Here I report calculated distance to the site's neighbours and change in volume per atom for 12 point defects in crystals that contain selenium. All values come from PBE+D3(BJ) calculations carried out in VASP.

| crystal | crystal structure | defect | mean distance to neighbours (Å) | change in volume (%) |
|---|---|---|---|---|
| ZrSnSe4 | P-3m1 | In-doped, cell of 24 atoms | 2.742 | -0.6 |
| TiMoTe2Se2 | P-6m2 | As-doped, −0.8% biaxial strain in the (0001) plane, cell of 24 atoms | 2.560 | -0.9 |
| Mo2SeS3 | P3m1 | 8.33% P | 2.416 | -1.2 |
| Sb2Te2Se | P1 | Br-doped, cell of 30 atoms | 3.170 | 0.3 |
| Sb2TeSe | P3m1 | Cl-doped, cell of 36 atoms | 2.944 | 0.0 |
| HfSnTeSe3 | P3m1 | 16.7% Cl | 2.875 | 1.4 |
| GaSe | P6_3mc | 12.5% Fe | 2.269 | -1.7 |
| MoSe2 | P6_3/mmc | 25% P, −3% biaxial strain in the (0001) plane | 2.420 | -3.5 |
| W2TeSe3 | P3m1 | Sb-doped, cell of 36 atoms | 2.795 | -0.4 |
| TaWSe2S2 | P-6m2 | 25% Bi | 2.790 | 3.4 |
| BiSb3Te4Se2 | Cm | Pb-doped, cell of 30 atoms | 3.158 | 0.3 |
| Ga3InSe3S | P3m1 | 8.33% Hg | 2.626 | 0.4 |

At the upper end of the change in volume per atom values lies TaWSe2S2 with 25% Bi with 3.4 %. At the lower end lies MoSe2 with 25% P with -3.5 %. Crystals with a larger change in volume per atom tend to have a larger distance to the site's neighbours as well. An exception: TaWSe2S2 with 25% Bi has a larger change in volume per atom than Br-doped Sb2Te2Se (3.4 % against 0.3 %), yet its distance to the site's neighbours of 2.790 Å is smaller than the 3.170 Å of Br-doped Sb2Te2Se. I find a mean change in volume per atom of -1.9 % for the 3 crystals that contain molybdenum, and of 0.3 % for all others.